# Densities results for crystals of space group R3m that contain platinum

The table below lists the densities of 14 crystals of space group R3m that contain platinum, calculated with r2SCAN in the unnamed code. The mean atomic mass was not a result of the calculations. It followed from the chemical formula.

\begin{tabular}{lrr}
\hline
crystal & mean atomic mass (u) & density (g/cm³) \\
\hline
Ca2LiPt & 70.54 & 4.241 \\
Sr2LiPt & 94.32 & 4.780 \\
Sr2ZnPt & 108.93 & 5.441 \\
Sr2CdPt & 120.68 & 5.521 \\
Sr2AgPt & 119.55 & 5.638 \\
NiPtRu2Si8 & 56.72 & 6.426 \\
Sr2HgPt & 142.73 & 6.516 \\
BaZnGaPt & 116.88 & 7.933 \\
CoNiPtSi3 & 66.16 & 8.155 \\
Ti2AlPt2P & 90.64 & 8.767 \\
Ti2Pt2SiGe & 97.77 & 9.452 \\
MnFe2Co2NiPdPt & 80.59 & 10.357 \\
Pt4Si3Ge & 117.15 & 12.795 \\
Ni4PdPt2 & 104.48 & 13.350 \\
\hline
\end{tabular}

No clear relation between the density and the mean atomic mass was found in this table. In the series Sr2ZnPt 5.441 g/cm³, Sr2CdPt 5.521 g/cm³, Sr2HgPt 6.516 g/cm³, where one element moved down a group, the density rose at each step. Of the entries, 5 contain strontium. Their mean density was 5.579 g/cm³, against 9.053 g/cm³ for the others.